**Calculated band gaps for crystals of four elements**

We calculated the band gaps of 8 crystals of four elements with PBE in CP2K 2026.2, and the table collects the results. All structures were taken after a relaxation with PBEsol. Unlike the other columns, the mean atomic mass comes directly from the formula, not from the calculations.

```
crystal             band gap (eV)  mean atomic mass (u)
BaCaZr2O6 (Imm2)             3.74                    46
La4Mn3RuSi4 (Pmm2)           0.00                    78
Zr2Hf2CuAu (C2/m)            0.00                   133
SrCaHf2O6 (Fm-3m)            3.76                    58
HfSiGe2O8 (Cmm2)             2.16                    40
Zr2SiGeO8 (P3m1)             3.84                    34
Sn4Pb2Se3S3 (P2/m)           0.00                   102
In5Ni2AuPd2 (Pm)             0.00                   110
```

- The band gap and the mean atomic mass tend to move in opposite directions: a larger band gap usually means a lower mean atomic mass.
- SrCaHf2O6 and HfSiGe2O8 go against this tendency: SrCaHf2O6 has the larger band gap (3.76 eV against 2.16 eV), yet its mean atomic mass, 58 u, is higher than that of HfSiGe2O8, 40 u.
- A mean band gap of 3.38 eV holds for the 4 crystals that contain oxygen, against 0.00 eV for the rest.

A band gap from PBE is typically smaller than the measured one.